# Mean nearest-neighbour distance, band gap, density and formation energy of crystals of four elements

Listed are 7 crystals of four elements with their mean nearest-neighbour distance, band gap, density and formation energy, as calculated with rVV10 in Quantum ESPRESSO.

```
crystal            mean nearest-neighbour distance (Å)  band gap (eV)  density (g/cm³)  formation energy (eV/atom)
Al2B2AsN3 (P-6m2)                                1.916            0.0            2.435                       1.257
YPbPI2 (P-6m2)                                   3.053            0.6            4.562                      −0.705
LaPbPI2 (P-6m2)                                  3.137            0.0            4.630                      −0.690
In2Bi2Te3S3 (Pm)                                 2.806            0.3            6.270                      −0.360
InAuB2C2 (P-3m1)                                 2.010            0.0            7.745                       0.409
Nb3RuCN2 (I4mm)                                  2.170            0.0            8.203                      −0.461
Pt2TeSeS2 (P3m1)                                 2.571            0.0            8.411                       0.031
```

Among these crystals the formation energy is highest for Al2B2AsN3 (1.257 eV/atom) and lowest for YPbPI2 (−0.705 eV/atom). The formation energy broadly runs against the mean nearest-neighbour distance: crystals whose mean nearest-neighbour distance is larger mostly have a lower formation energy. LaPbPI2 departs from this: its mean nearest-neighbour distance is larger than that of YPbPI2 (3.137 Å against 3.053 Å), yet its formation energy is higher (−0.690 eV/atom against −0.705 eV/atom).